### Crystals of three elements and their minimum direct gap and formation energy

This table gives minimum direct gap and formation energy for 21 crystals of three elements. The values are not measured. They were calculated with PBEsol, using VASP.

| crystal | structure | minimum direct gap (eV) | formation energy (eV/atom) |
|---|---|---|---|
| Si4Ge5Sn | I-4m2 | 0.155 | 0.045 |
| CuAsSe2 | I-42d | 0.424 | 0.038 |
| Al5InSb6 | P31m | 0.819 | −0.098 |
| CdHgS2 | P3m1 | 0.164 | −0.394 |
| Cd5Te4Se | Imm2 | 0.493 | −0.409 |
| MgSiP2 | Pna2_1 | 1.800 | −0.413 |
| CaZnTe2 | R-3m | 1.060 | −0.811 |
| Ca2AuAs | Heusler | 0.190 | −0.964 |
| ZrHfSe4 | Pc | 0.675 | −1.249 |
| CaPbS2 | R-3m | 1.608 | −1.356 |
| K2SnCl6 | P2_1/c | 2.866 | −1.522 |
| Sc5Al2N7 | I-4m2 | 2.053 | −1.591 |
| CrIn6O12 | R-3 | 0.997 | −1.591 |
| Ge3SnO8 | C2 | 2.753 | −1.618 |
| SiCO4 | Cc | 6.811 | −1.901 |
| NbNO | P2_1/c | 1.696 | −1.925 |
| HfGe3O8 | Amm2 | 1.859 | −2.044 |
| NbBiO4 | P-1 | 2.554 | −2.229 |
| Zr2N2O | I4/mmm | 1.873 | −2.230 |
| TaNbO5 | Pmn2_1 | 2.717 | −2.830 |
| ZrSiO4 | Cmc2_1 | 5.024 | −3.065 |

Si4Ge5Sn has the highest formation energy, 0.045 eV/atom. ZrSiO4 has the lowest, −3.065 eV/atom. When the crystals are compared by formation energy, those with a higher formation energy mostly have a smaller minimum direct gap. Compare K2SnCl6 and HfGe3O8. K2SnCl6 has the higher formation energy, −1.522 eV/atom against −2.044 eV/atom. Its minimum direct gap, however, is larger: 2.866 eV against 1.859 eV. The tendency also fails for Al5InSb6 and Ca2AuAs. Al5InSb6 has the higher formation energy of the two (−0.098 eV/atom and −0.964 eV/atom), yet the minimum direct gap of Al5InSb6, 0.819 eV, is larger than the 0.190 eV of Ca2AuAs. Although SiCO4 and NbNO are almost equal in formation energy (−1.901 eV/atom, −1.925 eV/atom), they differ clearly in minimum direct gap (6.811 eV, 1.696 eV). If we take the 9 crystals that contain oxygen, their average formation energy is −2.159 eV/atom. The remaining crystals average −0.727 eV/atom.